Using SIESTA with PBE, the work function and maximum atomic spin moment were calculated for 10 films with (110) faces that contain nickel, and the results are gathered in the table. Before these calculations, all structures were relaxed with PBEsol.

| crystal | crystal structure | film | work function (eV) | max. spin moment of an atom (μB) |
|---|---|---|---|---|
| CoNiPdPt(110) | P4mm | 5.6 Å | 4.8 | 2.11 |
| Fe2Co3Ni(110) | Pmm2 | 8.1 Å | 4.7 | 2.85 |
| Fe2NiSi(110) | F-43m | 5.9 Å | 4.6 | 2.95 |
| CoNiPd(110) | I4mm | 9.2 Å | 4.6 | 1.99 |
| Fe3Ni2(110) | C2/m | 11.2 Å | 4.3 | 2.89 |
| Mn2NiPd(110) | – | 8 Å, Mn at the surface | 4.3 | 3.96 |
| ZnFeNi2(110) | Pmmm | 4.1 Å | 4.3 | 2.94 |
| MnCrNiPd(110) | – | 8 Å, Cr at the surface | 4.2 | 3.62 |
| FeNi(110) | P4/mmm | 6.9 Å | 4.2 | 2.97 |
| Mn2ZnNi(110) | P4/mmm | 4.1 Å | 4.1 | 3.76 |

Looking down the table, the crystals with a larger maximum atomic spin moment mostly show a smaller work function. Still, there are departures from the trend, such as Mn2NiPd(110) and FeNi(110). Here Mn2NiPd(110) has the larger maximum atomic spin moment, at 3.96 μB against 2.97 μB, while its work function is larger, at 4.3 eV against 4.2 eV.

A similar case is Fe2NiSi(110) compared with Fe3Ni2(110). Although the maximum atomic spin moment of Fe2NiSi(110) is larger (2.95 μB versus 2.89 μB), its work function is larger, at 4.6 eV compared with 4.3 eV. Taken as a group, the 3 crystals that contain cobalt show a mean work function of 4.7 eV. For the remaining crystals the mean is 4.3 eV.